What follows is a table of 9 single layers. The electron affinity, ionisation energy, mean nearest-neighbour distance and band gap in it were calculated at the PBEsol+D3 level with GPAW.

| crystal | electron affinity (eV) | ionisation energy (eV) | mean nearest-neighbour distance (Å) | band gap (eV) |
|---|---|---|---|---|
| SnSe2 | 5.20 | 5.9 | 2.7017 | 0.731 |
| GaInSeS | 4.39 | 5.8 | 2.4892 | 1.392 |
| SnS2 | 5.19 | 6.7 | 2.5635 | 1.527 |
| GaTe | 3.78 | 5.4 | 2.5364 | 1.572 |
| InTe | 3.77 | 5.5 | 2.7778 | 1.708 |
| InS | 4.48 | 6.4 | 2.5084 | 1.928 |
| CdI2 | 3.80 | 6.2 | 2.9612 | 2.393 |
| SnO | 2.57 | 5.6 | 2.2181 | 2.992 |
| BN | 1.25 | 5.9 | 1.4455 | 4.645 |

Of all the entries, BN has the smallest electron affinity (1.25 eV), while SnSe2 has the largest (5.20 eV). There is a general tendency for the band gap to be smaller when the electron affinity is larger, but it is a tendency, not a strict rule. For InS and GaTe, the electron affinity is 4.48 eV and 3.78 eV, and the band gap is 1.928 eV and 1.572 eV. Here the crystal with the larger electron affinity has the larger band gap, against the tendency. The 3 crystals that contain sulfur have a mean electron affinity of 4.69 eV, and the rest have a mean of 3.40 eV.